The table lists the maximum shift of a host atom and outward shift of the neighbours of 11 point defects in crystals that contain titanium, calculated with SevenNet-0 in SevenNet 0.13.0.

| crystal | crystal structure | defect | max. shift of a host atom (Å) | mean outward shift of neighbours (Å) |
|---|---|---|---|---|
| TiPd3 | Cu3Au type | Pd vacancy, cell of 31 atoms | 0.08 | -0.025 |
| Ti4CN3 | P4/mmm | N vacancy (site 2 of 2), cell of 31 atoms | 0.08 | 0.066 |
| ZrTi3N4 | Cmmm | N vacancy (next to 4 Ti and 2 Zr), cell of 31 atoms | 0.08 | 0.042 |
| TiTa3Al2C2 | P3m1 | Ta vacancy (site 2 of 3), cell of 31 atoms | 0.08 | 0.021 |
| Zr3TiC4 | Pm-3m | Zr vacancy, cell of 31 atoms | 0.08 | 0.065 |
| CaTiO3 | cubic perovskite | Ca vacancy, cell of 39 atoms | 0.12 | 0.125 |
| TiSb2 | I4/mcm | Ti vacancy, cell of 23 atoms | 0.15 | 0.093 |
| HfTi2 | P-3m1 | Ti vacancy (next to 3 Hf and 9 Ti), cell of 23 atoms | 0.18 | -0.063 |
| TiSiC2 | P3m1 | C-on-Si antisite (site 2 of 2), cell of 32 atoms | 0.27 | -0.258 |
| LiTiFeO4 | Imm2 | Ti-on-Fe antisite, cell of 28 atoms | 0.30 | -0.047 |
| HfTi2VO8 | Pm | O vacancy (site 4 of 8), cell of 23 atoms | 0.32 | 0.216 |

A plot of the outward shift of the neighbours against the maximum shift of a host atom would show no clear trend for this set. The outward shift of the neighbours ranges from -0.258 Å for the C-on-Si antisite in TiSiC2 to 0.216 Å for the O vacancy in HfTi2VO8.